A table of computed substitution energy and change in volume per atom for selenium-doped crystals

This table gives computed substitution energy and change in volume per atom for 18 selenium-doped crystals. The calculations used SevenNet-l3i5 as implemented in SevenNet.

\begin{tabular}{lrrrr}
\hline
crystal & crystal structure & defect & substitution energy (eV) & change in volume (\%) \\
\hline
InSb & zinc blende & Se-doped, cell of 32 atoms & -0.8 & -0.64 \\
Zn3CdTeS3 & P3m1 & Se-doped, cell of 32 atoms & -0.7 & -1.65 \\
Cd5Te4S & R3m & Se-doped, cell of 30 atoms & -0.3 & -1.26 \\
Al3In2SbAs4 & R3m & Se-doped, cell of 30 atoms & -0.2 & 0.14 \\
B3BiSbAs & P3m1 & Se-doped, cell of 24 atoms & -0.1 & 0.25 \\
Zn2TeS & R3m & Se-doped, cell of 28 atoms & 0.0 & 0.86 \\
ZnS & wurtzite & Se-doped, cell of 36 atoms & 0.3 & 0.93 \\
Ti8C5 & R-3m & Se-doped, cell of 26 atoms & 0.4 & 6.64 \\
ZrSiS & Cmme & Se-doped, +1.6\% biaxial strain in the (110) plane, cell of 24 atoms & 0.5 & 0.59 \\
MgGeAs2 & I-42d & Se-doped, cell of 32 atoms & 1.4 & 0.86 \\
InAs & zinc blende & Se-doped, cell of 32 atoms & 1.8 & 0.26 \\
InAlN2 & R3m & Se-doped, cell of 28 atoms & 1.9 & 4.76 \\
SrBi2O6 & P-31m & Se-doped, cell of 27 atoms & 1.9 & 3.86 \\
BaBiO3 & R-3 & Se-doped, cell of 30 atoms & 2.7 & 4.34 \\
ZrN & rock salt & Se-doped, cell of 54 atoms & 3.3 & 2.47 \\
CaF2 & fluorite & Se-doped, cell of 24 atoms & 7.3 & 8.29 \\
AlN & rock salt & Se-doped, cell of 32 atoms & 7.4 & 8.93 \\
SrTiO3 & I4/mcm & Se-doped, cell of 40 atoms & 8.9 & 0.68 \\
\hline
\end{tabular}

The substitution energy reaches its maximum of 8.9 eV for Se-doped SrTiO3. Its minimum, -0.8 eV, belongs to Se-doped InSb. Crystals with a larger change in volume per atom tend to have a higher substitution energy. The trend is not strict. Se-doped Ti8C5 and Se-doped SrTiO3 form an exception. Se-doped Ti8C5 leads in change in volume per atom, with 6.64 % against 0.68 %. Its substitution energy is lower nonetheless, with 0.4 eV against 8.9 eV. All defects are neutral, and their energies are given for exchange of atoms with the pure elements.